# Results for crystals of two elements: shear modulus and Poisson's ratio

For 11 crystals of two elements, the shear modulus and Poisson's ratio were calculated with rev-vdW-DF2 using VASP 6.6.1, and the results are given below.

| crystal | shear modulus (GPa) | Poisson's ratio |
|---|---|---|
| SnS (rock salt) | 32 | 0.263 |
| GeTe (Pnma) | 35 | 0.074 |
| Sb2Te5 (C2/m) | 9 | 0.255 |
| HfTe2 (P6_3/mmc) | 15 | 0.290 |
| GeSe (R3m) | 29 | 0.221 |
| BAs (P-6m2) | 39 | 0.235 |
| GaTe (P-6m2) | 15 | 0.241 |
| SiS2 (Ibam) | 8 | 0.305 |
| MgC2 (rutile) | 27 | 0.349 |
| AlSe (R3m) | 18 | 0.247 |
| NiO (rock salt) | 52 | 0.357 |

The highest Poisson's ratio in the table belongs to NiO (0.357), the lowest to GeTe (0.074). No clear tendency links the shear modulus of these crystals to their Poisson's ratio. For the 4 crystals that contain tellurium, the mean Poisson's ratio comes to 0.215. The remaining crystals average 0.282.